**Films that contain nickel and their work function and density of states near the Fermi level**

Below, 18 films that contain nickel are compared by their work function and density of states near the Fermi level. Every entry is a calculated result, obtained with PBE in GPAW. The structures were not relaxed at the level used here. They were relaxed beforehand with PBEsol.

```
crystal          crystal structure                     film  work function (eV)  DOS within 0.2 eV of the Fermi level (states/eV per atom)
Al2NiPt(100)                  P2_1                    9.5 Å                 4.5                                                      0.383
NiPdSiGe(110)                 Pmm2                    9.3 Å                 4.6                                                      0.274
TlNi2Se2(101)               I4/mmm                   11.0 Å                 4.8                                                      0.832
NiB(001)                      Cmcm                   10.4 Å                 5.2                                                      0.282
NiMo(110)                   P4/mmm                   11.1 Å                 4.3                                                      1.025
Al3Ni5Sn2(110)                   –  10 Å, Sn at the surface                 4.1                                                      0.545
FeNi(101)                   P4/mmm                   12.1 Å                 5.0                                                      0.790
In3Ni2(10-10)                P-3m1                    7.5 Å                 4.3                                                      0.489
NiPdSi2(010)                Pmc2_1                   17.5 Å                 4.3                                                      0.412
Al2NiCu(110)                P4/mmm                    8.2 Å                 4.7                                                      0.366
Ni2B(101)                   I4/mcm                    8.0 Å                 4.9                                                      0.617
ZnGaNi2(110)                     –   8 Å, Ga at the surface                 4.7                                                      0.534
Al5Ni7Pt2(110)                   –  14 Å, Pt at the surface                 5.2                                                      0.556
NiSi(001)                        –   8 Å, Ni at the surface                 4.4                                                      0.435
NiRhAs(100)                 P4/nmm                    8.9 Å                 4.8                                                      0.531
AlNi2Ge(110)                     –   8 Å, Ge at the surface                 4.7                                                      0.556
NiPt2Te2Se(100)                  –   8 Å, Se at the surface                 4.9                                                      0.443
YNi2B2C(100)                I4/mmm                    7.0 Å                 4.1                                                      0.481
```

The density of states near the Fermi level ranges from 0.274 states/eV per atom for NiPdSiGe(110) to 1.025 states/eV per atom for NiMo(110). The work function and the density of states near the Fermi level appear to vary independently of each other within this set. The mean density of states near the Fermi level is 0.374 states/eV per atom for the 3 crystals that contain silicon. It is 0.562 states/eV per atom for all other crystals in the table.